**Calculated elastic constant C33, bulk modulus, Young's modulus and mean nearest-neighbour distance: crystals of space group P-3m1**

The table lists elastic constant C33, bulk modulus, Young's modulus and mean nearest-neighbour distance for 18 crystals of space group P-3m1. All values were calculated with PBE+D3(BJ) in the unnamed plane-wave code.

| crystal | C33 (GPa) | bulk modulus (GPa) | Young's modulus (GPa) | mean nearest-neighbour distance (Å) |
|---|---|---|---|---|
| Hf3SnSe8 | 38.36 | 35.06 | 49.73 | 2.68 |
| ZrSn3S8 | 31.95 | 35.08 | 53.70 | 2.58 |
| HfTiTe4 | 59.57 | 35.86 | 62.88 | 2.81 |
| GeSnSe4 | 29.71 | 36.47 | 46.79 | 2.66 |
| Hf2Se3S | 44.21 | 36.63 | 64.75 | 2.62 |
| Zr2Hf3Se10 | 47.39 | 36.66 | 65.04 | 2.68 |
| ZrSeS | 47.14 | 37.02 | 63.82 | 2.62 |
| Hf3Se2S4 | 43.97 | 37.07 | 64.74 | 2.58 |
| ZrTiSe2S2 | 49.92 | 38.56 | 68.88 | 2.55 |
| ZrTiSe4 | 55.05 | 38.68 | 67.47 | 2.62 |
| Bi3Te2Se | 50.16 | 40.44 | 59.17 | 3.03 |
| TaSnSe4 | 46.80 | 40.55 | 63.44 | 2.66 |
| NbSnS4 | 43.51 | 43.26 | 71.79 | 2.52 |
| PtPb2 | 82.32 | 50.78 | 37.71 | 2.80 |
| LiTi3S6 | 77.27 | 53.59 | 95.60 | 2.42 |
| MgH2O2 | 74.66 | 55.71 | 100.85 | 1.20 |
| TaWS4 | 69.44 | 62.35 | 94.14 | 2.44 |
| PtSn2 | 126.52 | 69.11 | 58.65 | 2.71 |

- Of the crystals in the table, PtSn2 has the highest elastic constant C33, at 126.52 GPa. The lowest elastic constant C33 belongs to GeSnSe4, at 29.71 GPa.
- Where the bulk modulus is higher, the elastic constant C33 is usually higher too.
- The tendency fails for NbSnS4 and HfTiTe4. The bulk modulus is 43.26 GPa for NbSnS4 and 35.86 GPa for HfTiTe4. The elastic constant C33 is 43.51 GPa for NbSnS4 and 59.57 GPa for HfTiTe4, so that of NbSnS4 is lower.
- The mean elastic constant C33 is 45.27 GPa for crystals that contain selenium. There are 10 of them. The remaining crystals average 70.66 GPa.